### Mean nearest-neighbour distances of crystals that contain gallium

The numbers in this table are calculated, not measured: mean nearest-neighbour distances for 18 crystals that contain gallium, from PBEsol runs in GPAW 26.7.0. The mean atomic mass is not a calculated result. It follows directly from the formula.

```
crystal	mean atomic mass (u)	mean nearest-neighbour distance (Å)
LiGa2CuS4 (I-4)	42.3	2.305
Ga2S3 (R-3c)	47.1	2.402
Ga3InAsP3 (Amm2)	61.5	2.402
GaIn2P3 (Cmc2_1)	65.4	2.429
AlGa3Ru2 (C2)	73.0	2.561
ZnAl2Ga2Pt (R3m)	75.6	2.536
Ga3Ag (P6_3/mmc)	79.3	2.884
Al2Ga3InSb3As3 (P1)	80.7	2.539
Ga3Sb2As (Cc)	87.9	2.528
SrGa2CdPd (P4/nmm)	89.2	2.725
LaGa2 (Imma)	92.8	2.812
GaAgTeSe (I2_12_12_1)	96.0	2.542
GaInSb2 (P4/mmm)	107.0	2.919
AlGa3Ir4 (Im-3m)	125.6	2.614
AlGaBi2 (R3m)	128.7	2.741
Ga6Bi5Sb (Cm)	132.1	2.709
Ga3Au2Pt (C2)	133.0	2.572
Lu2GaPt8Sb (R3m)	175.2	2.730
```

GaInSb2 comes out with the largest mean nearest-neighbour distance, 2.919 Å. The smallest mean nearest-neighbour distance belongs to LiGa2CuS4, at 2.305 Å. On the whole, crystals with a higher mean atomic mass also have a larger mean nearest-neighbour distance, though not every pair follows this. Compare Ga3Au2Pt with Ga3Ag: mean atomic mass is 133.0 u and 79.3 u, mean nearest-neighbour distance is 2.572 Å and 2.884 Å. So Ga3Au2Pt has the higher mean atomic mass but the smaller mean nearest-neighbour distance.